This table holds electron affinity, energy above the bulk, ionisation energy and band gap for 13 sheets that contain selenium. The values come from PBE+D3(BJ) calculations in Quantum ESPRESSO.

| crystal | form | electron affinity (eV) | energy above the bulk (J/m²) | ionisation energy (eV) | band gap (eV) |
|---|---|---|---|---|---|
| Sb4Te3Se3 | single layer | 4.1 | 0.60 | 4.45 | 0.373 |
| Sb4Te5Se | single layer | 4.2 | 0.46 | 4.86 | 0.639 |
| BiSb3Te2Se4 | 2 layers | 4.7 | 0.43 | 5.20 | 0.486 |
| P2Se3 | 3 layers | 3.7 | 0.41 | 5.24 | 1.519 |
| MgIn2Se4 | 2 layers | 4.7 | 0.31 | 5.31 | 0.590 |
| Bi4Te4SeS | single layer | 4.4 | 0.43 | 5.37 | 0.951 |
| GeAsSe | 2 layers | 3.9 | 0.38 | 5.57 | 1.642 |
| Bi2Se3 | 2 layers | 5.1 | 0.41 | 5.59 | 0.510 |
| InCuP2Se6 | 2 layers | 4.8 | 0.29 | 5.63 | 0.794 |
| InBiSe3 | single layer | 5.1 | 0.38 | 5.71 | 0.646 |
| SnSe2 | 5 layers | 5.3 | 0.39 | 5.82 | 0.504 |
| GeSn3Se8 | single layer | 5.4 | 0.39 | 5.84 | 0.418 |
| Sn3Se2S4 | 2 layers | 5.3 | 0.34 | 6.10 | 0.835 |

The energy above the bulk ranges from 0.29 J/m² for InCuP2Se6 to 0.60 J/m² for Sb4Te3Se3. The energy above the bulk tends to be lower where the ionisation energy is higher.

Compare SnSe2 and MgIn2Se4: the ionisation energy is 5.82 eV against 5.31 eV, the energy above the bulk 0.39 J/m² against 0.31 J/m², so SnSe2 combines a higher ionisation energy with an energy above the bulk that is higher. The 3 crystals that contain antimony have a mean energy above the bulk of 0.50 J/m², the others one of 0.37 J/m².